Below, 13 crystals of three elements are listed together with their effective electron mass and minimum direct gap, which were obtained from MS2 calculations in VASP 6.6.1. All calculations were performed on structures previously relaxed with PBE. It should be kept in mind that the mean atomic mass is given by the formula alone.

| crystal | structure | electron mass (mₑ) | mean atomic mass (u) | minimum direct gap (eV) |
|---|---|---|---|---|
| SiGeO4 | F-43m | 0.456 | 27 | 4.2 |
| AlInO3 | I4/mcm | 0.206 | 38 | 0.8 |
| CaLiAs | P-62m | 0.323 | 41 | 1.6 |
| CsClO3 | Pmn2_1 | 1.458 | 43 | 5.8 |
| Al5As4P | R3m | 0.334 | 47 | 2.6 |
| BaTiO3 | P4mm | 0.681 | 47 | 2.7 |
| Ba2As2O5 | P2_1/c | 1.056 | 56 | 3.3 |
| TaSbO4 | Cmmm | 0.443 | 61 | 1.0 |
| Ba2Sb2O5 | P2_1/c | 0.560 | 66 | 1.9 |
| SnPbO3 | cubic perovskite | 0.248 | 75 | 2.6 |
| Rb4Br3Cl | Pm-3m | 0.421 | 77 | 5.0 |
| Hg2As3I | C2/c | 0.150 | 125 | 0.9 |
| Pb2SeS | P3m1 | 0.323 | 131 | 1.4 |

Crystals with a larger effective electron mass tend to have a larger minimum direct gap as well. One exception is given by TaSbO4, whose effective electron mass (0.443 mₑ) is larger than that of SnPbO3 (0.248 mₑ) while its minimum direct gap (1.0 eV) is smaller than that of SnPbO3 (2.6 eV). Among the crystals, 3 contain barium. Their mean effective electron mass is 0.766 mₑ, against 0.436 mₑ for the remainder.